Density and effective electron mass across a set of crystals that contain gallium

Here we look at 14 crystals that contain gallium. For each one, the density and effective electron mass were computed with PBEsol, using Quantum ESPRESSO, and the results are collected in the table.

```
crystal      structure  density (g/cm³)  electron mass (mₑ)
AlGa2In3N6        P31m              6.2               0.090
LiGaF4           P-43m              3.4               0.713
AlGa2P3         P6_3mc              3.5               0.328
ScGaIn2O6           R3              6.3               0.273
ScGa2InN4           Pm              5.7               0.193
GaBAs2           P-4m2              5.4               0.242
YScGaN3           I4mm              5.7               0.259
GaAlSb2            R3m              4.9               0.031
La4Al3GaO12        R-3              6.8               0.994
Ga2AsP            P3m1              4.8               0.090
YGa2InO6         P-3m1              6.1               0.295
ScGaCu2O4         C2/m              5.4               0.482
Sc3Al2GaN6        Amm2              4.0               0.621
ScAlGa2N4        P-4m2              4.7               0.289
```

Plotting effective electron mass against density for these crystals would give no clear trend.